This table covers 10 crystals that contain sulfur. Its columns show the density, bulk modulus and longitudinal speed of sound. Each value is the result of a calculation with PET-OMAD-S+D3(BJ), done in UPET 0.3.1.

```json
[
  {"crystal": "MgZn5S6", "structure": "Pmm2", "density (g/cm³)": 3.92, "bulk modulus (GPa)": 77, "longitudinal speed of sound (km/s)": 5.4},
  {"crystal": "Mg2SeS", "structure": "P-4m2", "density (g/cm³)": 2.82, "bulk modulus (GPa)": 55, "longitudinal speed of sound (km/s)": 5.1},
  {"crystal": "BaHfS3", "structure": "P4mm", "density (g/cm³)": 5.82, "bulk modulus (GPa)": 84, "longitudinal speed of sound (km/s)": 5.0},
  {"crystal": "Zn6Se5S", "structure": "Cm", "density (g/cm³)": 5.36, "bulk modulus (GPa)": 70, "longitudinal speed of sound (km/s)": 4.5},
  {"crystal": "In2Cu2SeS3", "structure": "C2", "density (g/cm³)": 5.29, "bulk modulus (GPa)": 76, "longitudinal speed of sound (km/s)": 4.4},
  {"crystal": "Mg2Cd2TeS3", "structure": "R3m", "density (g/cm³)": 4.14, "bulk modulus (GPa)": 54, "longitudinal speed of sound (km/s)": 4.2},
  {"crystal": "K2BaS2", "structure": "P-3m1", "density (g/cm³)": 3.08, "bulk modulus (GPa)": 31, "longitudinal speed of sound (km/s)": 4.0},
  {"crystal": "Mg2Cd3Hg3S8", "structure": "P222", "density (g/cm³)": 5.47, "bulk modulus (GPa)": 63, "longitudinal speed of sound (km/s)": 3.9},
  {"crystal": "SiGeSe2S2", "structure": "P1", "density (g/cm³)": 3.99, "bulk modulus (GPa)": 26, "longitudinal speed of sound (km/s)": 3.5},
  {"crystal": "ZrHf3Pb4S12", "structure": "Pm", "density (g/cm³)": 7.16, "bulk modulus (GPa)": 39, "longitudinal speed of sound (km/s)": 3.2}
]
```

As a rule, the longitudinal speed of sound goes up with the bulk modulus. It is a tendency, not a law. Not every crystal fits. In2Cu2SeS3 has a higher bulk modulus than Mg2SeS, 76 GPa against 55 GPa. Yet its longitudinal speed of sound is lower, 4.4 km/s against 5.1 km/s. At the top for bulk modulus stands BaHfS3, with 84 GPa. At the bottom stands SiGeSe2S2, with 26 GPa.